Crystals of space group P4mm: volume per atom, minimum optical phonon frequency and maximum zone-centre phonon frequency without LO shift

This table gives calculated values of the volume per atom, minimum optical phonon frequency and maximum zone-centre phonon frequency without LO shift for 13 crystals of space group P4mm. The calculations used PBEsol as implemented in GPAW 26.7.0.

```
crystal     volume per atom (Å³)  min. optical phonon at Γ (cm⁻¹)  max. phonon at Γ, no LO shift (cm⁻¹)
K2Ca2BiAs                 36.071                            43.80                                 208.0
K2Mg2SbP                  27.703                            85.66                                 302.3
SrHfSb2Te2                27.515                            51.38                                 154.8
CaIn2Si2                  27.057                            43.69                                 327.4
Na2Au2TeSe                22.869                           -62.44                                 169.8
YPd3Ge                    17.799                            60.81                                 295.7
TiTaAlW                   16.166                           131.93                                 311.9
NbAlCuAg                  14.989                           124.01                                 327.1
TaWSi2Ge2                 14.651                           127.85                                 360.0
TiAlCoRh                  13.033                           163.73                                 399.5
NiPdSi2                   12.755                           152.17                                 391.7
TiGeO3                    12.338                          -107.70                                 814.9
TiVMnFe                   12.005                           162.81                                 393.9
```

The largest volume per atom in the table belongs to K2Ca2BiAs (36.071 Å³), the smallest to TiVMnFe (12.005 Å³). The volume per atom and the maximum zone-centre phonon frequency without LO shift broadly move in opposite directions: where the volume per atom is larger, the maximum zone-centre phonon frequency without LO shift is mostly lower. K2Mg2SbP and Na2Au2TeSe go against this tendency. The volume per atom of K2Mg2SbP is larger (27.703 Å³ against 22.869 Å³), while its maximum zone-centre phonon frequency without LO shift is higher: 302.3 cm⁻¹ against 169.8 cm⁻¹. K2Ca2BiAs is another exception: it has the larger volume per atom (36.071 Å³ against 27.515 Å³ for SrHfSb2Te2), yet its maximum zone-centre phonon frequency without LO shift is higher, at 208.0 cm⁻¹ compared with 154.8 cm⁻¹. Imaginary phonon frequencies appear in the table as negative values. Wherever they occur, the structure in its present form is not stable.